## Densities of states near the Fermi level for a set of crystals of space group Cm

Using FLEUR MaX-R8.1 with LDA, densities of states near the Fermi level were computed for 11 crystals of space group Cm, and these values make up the table below. All geometries come from an earlier relaxation with r2SCAN. Only the mean atomic mass was obtained without calculation, simply from the formula.

| crystal | mean atomic mass (u) | DOS within 0.2 eV of the Fermi level (states/eV per atom) |
|---|---|---|
| HfTa2NbC4 | 85.17 | 0.31 |
| WN | 98.92 | 0.13 |
| InAg2 | 110.19 | 0.25 |
| TiWN | 81.90 | 0.38 |
| Pt3W2Ge | 170.92 | 0.59 |
| W2Si3Ge | 87.43 | 0.11 |
| WMo2Si5Ge | 65.42 | 0.10 |
| WMoAsP3 | 74.61 | 0.18 |
| In2Ge2Te4S | 101.93 | 0.13 |
| Co2Ni | 58.85 | 0.98 |
| WMoBiP3 | 96.95 | 0.21 |

No clear connection between mean atomic mass and density of states near the Fermi level can be read from these values. Of all entries, Co2Ni shows the highest density of states near the Fermi level (0.98 states/eV per atom), while WMo2Si5Ge shows the lowest (0.10 states/eV per atom).